The table below lists formation energy and effective hole mass for 18 crystals that contain carbon. These are calculated values, obtained with PBEsol using Quantum ESPRESSO 7.5. Calculations of this kind do not tell us whether all of these crystals can actually be made, and some of them exist only on paper.

| crystal | formation energy (eV/atom) | hole mass (mₑ) |
|---|---|---|
| Si7GeC8 (R3m) | -0.192 | 0.63 |
| Si3GeC4 (Cm) | -0.107 | 0.66 |
| BeSiCO (Amm2) | -0.994 | 0.82 |
| Zr3SnC4 (P-43m) | 0.097 | 0.93 |
| ZrC (P6_3mc) | -0.297 | 1.01 |
| GeSiC2 (R3m) | 0.061 | 0.42 |
| Na2Mg2CS (P4mm) | -0.221 | 0.94 |
| Si2GeC3 (P6_3mc) | -0.054 | 0.59 |
| Si3PbC4 (Cm) | 0.330 | 0.61 |
| Cs3RbCuIrC4 (P3m1) | 0.218 | 0.59 |
| Si6GeC7 (R3m) | -0.175 | 0.62 |
| Hf2CN4 (P-3m1) | -1.252 | 1.34 |
| Al2CO (R-3m) | -1.294 | 0.63 |
| AlC2N (P222_1) | 0.374 | 0.46 |
| Li6SeC (R-3m) | -0.203 | 0.42 |
| Hf2CO6 (C2) | -2.594 | 2.78 |
| Si7SnC8 (R3m) | -0.068 | 0.61 |
| LiAgCO3 (P1) | -1.329 | 2.85 |

The effective hole mass and the formation energy broadly run in opposite directions here. A larger effective hole mass usually means a lower formation energy, though not in every case. Zr3SnC4 and Li6SeC are a case where the trend breaks. Although Zr3SnC4 has the larger effective hole mass, at 0.93 mₑ versus 0.42 mₑ, its formation energy is higher, at 0.097 eV/atom versus -0.203 eV/atom. The mean effective hole mass is 1.77 mₑ for the 4 crystals that contain oxygen and 0.70 mₑ for all the others.